Below are 9 crystals that contain selenium. For each, the table gives minimum optical phonon frequency, effective electron mass and volume per atom, calculated with PBEsol in the unnamed plane-wave code.

\begin{tabular}{lrrr}
\hline
crystal & min. optical phonon at Γ (cm⁻¹) & electron mass (mₑ) & volume per atom (Å³) \\
\hline
SiSe2 (C222\_1) & -33.79 & 1.0 & 27.904 \\
AlGaP2Se8 (C2) & 38.83 & 0.6 & 24.832 \\
AgBSe2 (I-42d) & 22.41 & 0.4 & 18.592 \\
Na2Al2SeS3 (C2) & 78.17 & 0.3 & 23.076 \\
MgCd5SeS5 (P31m) & 42.76 & 0.1 & 24.882 \\
Cd6SeS5 (P-4m2) & 33.66 & 0.1 & 25.241 \\
Zn2TeSe (P3m1) & 43.96 & 0.1 & 25.110 \\
Zn3HgSe2S2 (P3m1) & 27.89 & 0.1 & 22.240 \\
Cd5Se2S3 (R3m) & 24.96 & 0.1 & 26.025 \\
\hline
\end{tabular}

SiSe2 has the largest volume per atom in the table, at 27.904 Å³. AgBSe2 has the smallest volume per atom, at 18.592 Å³. Compare minimum optical phonon frequency with volume per atom. No clear pattern emerges in this table. Read negative values in the table as imaginary frequencies. When one appears, the structure cannot be stable in this arrangement. A caution: some of these crystals exist only on paper. Calculations of this kind do not show which ones can be made.